# Young's modulus, volume per atom, longitudinal speed of sound and bulk modulus of crystals that contain lithium

We calculated the Young's modulus, volume per atom, longitudinal speed of sound and bulk modulus of 13 crystals that contain lithium with PBEsol in VASP. The results are collected in the table below.

\begin{tabular}{lrrrr}
\hline
crystal & Young's modulus (GPa) & volume per atom (Å³) & longitudinal speed of sound (km/s) & bulk modulus (GPa) \\
\hline
LiIn3Sb2Te2 (P-4m2) & 38 & 33.456 & 3.14 & 32.6 \\
Li3NbTeS3 (R3m) & 15 & 28.497 & 2.75 & 10.9 \\
Cs2LiGaCl6 (Fm-3m) & 33 & 25.184 & 3.40 & 24.9 \\
Na7LiSe4 (P-43m) & 37 & 24.969 & 4.13 & 26.2 \\
NaLiSe (half-Heusler) & 34 & 22.117 & 4.12 & 29.3 \\
KLiMnS2 (I-4m2) & 38 & 20.783 & 4.34 & 30.1 \\
LiBePS4 (I-4) & 51 & 18.674 & 5.38 & 37.7 \\
Li2Al2SiGe (P-4m2) & 123 & 17.335 & 7.03 & 63.2 \\
LiTiAlPd (F-43m) & 192 & 14.118 & 6.43 & 125.9 \\
Li2GaRh (F-43m) & 103 & 12.931 & 4.90 & 91.5 \\
Li2PbO3 (Cmc2\_1) & 59 & 12.481 & 3.82 & 57.4 \\
NaLi3F4 (Pm-3m) & 110 & 9.401 & 6.88 & 65.5 \\
NaLiAl2O4 (C2/m) & 246 & 8.866 & 8.97 & 143.8 \\
\hline
\end{tabular}

When the crystals are compared by bulk modulus, those with a higher bulk modulus mostly also have a higher Young's modulus. Compare Li2GaRh and Li2Al2SiGe. Li2GaRh has the higher bulk modulus, 91.5 GPa against 63.2 GPa. Its Young's modulus, however, is lower: 103 GPa against 123 GPa. For the 3 crystals that contain aluminium, the mean bulk modulus is 111.0 GPa, compared with 40.6 GPa for the others.